I calculated the maximum zone-centre phonon frequency without LO shift, mean nearest-neighbour distance and minimum optical phonon frequency of 10 crystals of space group R3m that contain arsenic with PBE, using VASP 6.6.1, and the values are collected below.

```
crystal       max. phonon at Γ, no LO shift (cm⁻¹)  mean nearest-neighbour distance (Å)  min. optical phonon at Γ (cm⁻¹)
AlAuAsCl                                    372.87                               2.3129                              -46
Ga4As3P                                     343.77                               2.4473                               52
Al2Ga2InAs5                                 355.51                               2.4978                               38
Al2Ga3BiAs4                                 340.16                               2.5140                               30
AlIn4As5                                    340.24                               2.6141                               32
Al2Ga2Sb3As                                 341.90                               2.6153                               39
In5SbAsP3                                   303.32                               2.6239                               26
Al2In3Sb3As2                                318.61                               2.6833                               27
In2SbAs                                     192.90                               2.7309                               37
BiAs                                        152.04                               2.8490                              106
```

- Most crystals with a higher maximum zone-centre phonon frequency without LO shift have a smaller mean nearest-neighbour distance.
- This does not hold for Al2Ga2Sb3As and Al2Ga3BiAs4. With 341.90 cm⁻¹ against 340.16 cm⁻¹, Al2Ga2Sb3As has the higher maximum zone-centre phonon frequency without LO shift, yet its mean nearest-neighbour distance is larger: 2.6153 Å against 2.5140 Å.
- BiAs has the largest mean nearest-neighbour distance in the table (2.8490 Å), and AlAuAsCl has the smallest mean nearest-neighbour distance (2.3129 Å).

I list imaginary phonon frequencies as negative numbers in the table. Any such value means the structure is not stable as given.